Crystals of three elements: mean nearest-neighbour distance, effective hole mass and band gap

For 11 crystals of three elements, the mean nearest-neighbour distance, effective hole mass and band gap were calculated with r2SCAN+D3(BJ) using VASP, and the results are collected in the table below. The mean atomic mass is determined by the formula and does not depend on the calculations.

| crystal | mean nearest-neighbour distance (Å) | hole mass (mₑ) | band gap (eV) | mean atomic mass (u) |
|---|---|---|---|---|
| PtSn2S6 (C2/m) | 2.46 | 0.846 | 1.5 | 69 |
| Hg4Se3S (Pm) | 2.46 | 0.729 | 1.2 | 134 |
| W3MoS8 (R3m) | 2.40 | 0.666 | 1.1 | 75 |
| GaB3N4 (C2/m) | 1.51 | 0.793 | 1.9 | 20 |
| GaTlS2 (P-6m2) | 2.47 | 0.352 | 0.7 | 85 |
| AsPO4 (Pnma) | 1.58 | 3.458 | 5.4 | 28 |
| Al2TeSe (P3m1) | 2.54 | 0.437 | 1.3 | 65 |
| ZrHfSe4 (P2/c) | 2.67 | 0.544 | 0.7 | 98 |
| Mo2SeS3 (P2_1/m) | 2.42 | 0.799 | 0.9 | 61 |
| ZrSn3S8 (P-3m1) | 2.57 | 0.623 | 0.9 | 59 |
| Ga3InS4 (Cm) | 2.35 | 0.431 | 1.7 | 57 |

- The 7 crystals that contain sulfur have a mean band gap of 1.1 eV, compared with 2.3 eV for the others.
- There is a general tendency for the band gap to fall as the mean nearest-neighbour distance rises: a larger mean nearest-neighbour distance mostly goes with a smaller band gap.
- Compare Al2TeSe with Mo2SeS3: Al2TeSe has the larger mean nearest-neighbour distance (2.54 Å against 2.42 Å) but the larger band gap (1.3 eV against 0.9 eV).